Calculated band gap and mean nearest-neighbour distance for a set of crystals that contain lanthanum

For 7 crystals that contain lanthanum, the band gap and mean nearest-neighbour distance given below were computed with VASP at the mBEEF level.

```
crystal,structure,band gap (eV),mean nearest-neighbour distance (Å)
LaGaO3,cubic perovskite,4.06,2.10
LaYTi2O6,P4/mmm,0.00,2.10
LaLu2YO6,P4/mmm,1.55,2.27
LaSO,Cmce,2.11,2.28
LaScSe3,Pnma,1.82,2.75
LaInSe3,Pnma,1.32,2.76
LaYSe3,Pnma,2.35,2.86
```

The largest band gap in the table, 4.06 eV, belongs to LaGaO3, and the smallest, 0.00 eV, to LaYTi2O6. The present results reveal no clear association between band gap and mean nearest-neighbour distance. Separating the 3 crystals that contain yttrium from the rest gives mean band gap values of 1.30 eV and 2.33 eV, respectively.